# Results for crystals that contain bismuth: density and volume per atom

Below are calculated values for 10 crystals that contain bismuth. The table gives the density and volume per atom, computed with AM05 in VASP. The calculations do not give the mean atomic mass. It is derived from the formula of each crystal.

| crystal | density (g/cm³) | volume per atom (Å³) | mean atomic mass (u) |
|---|---|---|---|
| Nb6BiSb (Pm-3) | 10.116 | 18.225 | 111 |
| Ca6SnBiN2 (Fm-3m) | 4.324 | 22.893 | 60 |
| ScPb2BiO6 (Fm-3m) | 8.987 | 14.122 | 76 |
| Nb3Bi (Pm-3n) | 10.886 | 18.598 | 122 |
| Ca6PbBiN2 (Fm-3m) | 4.926 | 23.079 | 68 |
| Pt2SnBi (P-6m2) | 14.085 | 21.158 | 179 |
| Au2SnBi (P-6m2) | 12.537 | 23.895 | 180 |
| Mg10GeBi (C2) | 3.236 | 22.434 | 44 |
| V2Fe2BiAs (P-4m2) | 9.168 | 15.018 | 83 |
| ScFeBi2O6 (R3) | 7.819 | 13.055 | 61 |

The density is highest for Pt2SnBi (14.085 g/cm³) and lowest for Mg10GeBi (3.236 g/cm³). The mean atomic mass and the density tend to rise together. A higher mean atomic mass usually comes with a higher density.

An exception to the trend: Ca6PbBiN2 has a higher mean atomic mass than ScFeBi2O6 (68 u against 61 u), but a lower density (4.926 g/cm³ against 7.819 g/cm³). The lower density of Ca6PbBiN2 comes from the room its atoms take up. Its volume per atom is 23.079 Å³, against 13.055 Å³ for ScFeBi2O6. This outweighs the higher atomic mass of Ca6PbBiN2.